We calculated the effective electron mass and bulk modulus of 14 crystals that contain selenium with PBE+D3(BJ), using the unnamed code, and collect the results in the table below.

| crystal | structure | electron mass (mₑ) | bulk modulus (GPa) |
|---|---|---|---|
| GaInTeSe | Cm | 0.10 | 24.4 |
| In6TeSe3S2 | Cm | 0.09 | 25.7 |
| Al2GaTl3TeSe5 | Cm | 0.09 | 26.0 |
| InSe | R3m | 0.06 | 27.1 |
| Ga2In2TeSe3 | Cm | 0.07 | 28.1 |
| Al3GaTe2Se2 | P3m1 | 0.47 | 28.5 |
| GaIn3Se2S2 | P3m1 | 0.11 | 28.6 |
| AlGa3Te2Se2 | P3m1 | 0.11 | 28.9 |
| ZnCd3Se4 | I-42m | 0.14 | 32.4 |
| Al2SeS | P-6m2 | 0.50 | 32.5 |
| SnSeS | P-3m1 | 0.32 | 34.7 |
| ZrSnSe2S2 | P3m1 | 0.43 | 35.5 |
| Bi4Se3S3 | P2/m | 0.15 | 36.9 |
| Hf2SeS3 | P3m1 | 0.54 | 38.3 |

A larger effective electron mass is, for most of the crystals, accompanied by a higher bulk modulus. This trend is not without exceptions. GaInTeSe has a larger effective electron mass than InSe (0.10 mₑ against 0.06 mₑ), yet its bulk modulus is lower (24.4 GPa against 27.1 GPa). Calculations of this kind do not show whether all of these crystals can be made, and some of them exist only on paper.